The table covers 10 crystals of space group P-6m2. Their minimum optical phonon frequency and Poisson's ratio were not measured but calculated, using PET-OMat-S as implemented in UPET 0.3.1.

```
crystal,min. optical phonon at Γ (cm⁻¹),Poisson's ratio
BaLu2Zr,17.86,0.385
Al5Co3Ir2,29.35,0.352
Ca3SiTe,34.63,0.324
Zr5C2N3,38.57,0.360
Cr4GaInC2,76.00,0.232
NbW2C3,76.77,0.368
Ni2CuRu,93.67,0.320
Cr3Ge2,109.21,0.145
ZrWC2,138.01,0.282
MnFe2Co,139.30,0.235
```

The highest minimum optical phonon frequency in the table belonged to MnFe2Co (139.30 cm⁻¹), the lowest to BaLu2Zr (17.86 cm⁻¹). A higher minimum optical phonon frequency tended to go with a lower Poisson's ratio in this table. NbW2C3 and Ca3SiTe did not fit this. The minimum optical phonon frequency of NbW2C3 was higher (76.77 cm⁻¹ against 34.63 cm⁻¹), but its Poisson's ratio, 0.368, was higher than the 0.324 of Ca3SiTe. Cr4GaInC2 and NbW2C3 showed that a similar minimum optical phonon frequency (76.00 cm⁻¹ against 76.77 cm⁻¹) need not mean a similar Poisson's ratio: they had 0.232 and 0.368.